The table below lists the ionisation energy, electron affinity and band gap of 13 films that contain sulfur, all calculated with LDA in CP2K 2026.2. All crystal structures were relaxed beforehand with PBEsol.

| crystal | crystal structure | film | ionisation energy (eV) | electron affinity (eV) | band gap (eV) |
|---|---|---|---|---|---|
| Ge5Te4S(010) | Cm | 4.1 Å | 4.745 | 4.2 | 0.58 |
| In2S3(0001) | R-3c | 11.7 Å | 6.879 | 6.2 | 0.69 |
| CdHg2S3(11-20) | P3m1 | 8.3 Å | 5.776 | 4.8 | 0.95 |
| Pb5Te2S3(11-20) | R-3m | 8.6 Å | 4.919 | 3.9 | 1.00 |
| Hg5Se2S3(11-20) | R3m | 6.4 Å | 5.723 | 4.7 | 1.06 |
| Ag2GeS3(100) | Cmc2_1 | 5.8 Å | 5.851 | 4.5 | 1.37 |
| Zn3Cd2SeS4(11-20) | R3m | 7.9 Å | 6.022 | 4.2 | 1.81 |
| ZrSO(001) | P2_13 | 11.4 Å | 5.051 | 3.2 | 1.82 |
| Sc2SeSO(11-20) | P6_3mc | 3.6 Å | 6.050 | 4.2 | 1.83 |
| Al2CS(11-20) | R3m | 3.4 Å | 4.834 | 2.9 | 1.89 |
| Zn2TeS(11-20) | P3m1 | 8.1 Å | 5.569 | 3.6 | 1.97 |
| CaZrS3(010) | Pnma | 3.7 Å | 6.389 | 4.4 | 2.04 |
| CdSO4(100) | Pmn2_1 | 6.5 Å | 7.932 | 5.1 | 2.87 |

Among these crystals, In2S3(0001) has the largest electron affinity, 6.2 eV, and Al2CS(11-20) the smallest electron affinity, 2.9 eV. Moving to entries with a larger electron affinity, one usually finds that the ionisation energy is higher as well. An exception is Hg5Se2S3(11-20): its electron affinity (4.7 eV) is larger than that of Sc2SeSO(11-20) (4.2 eV), yet its ionisation energy, 5.723 eV, is lower than that of Sc2SeSO(11-20) (6.050 eV).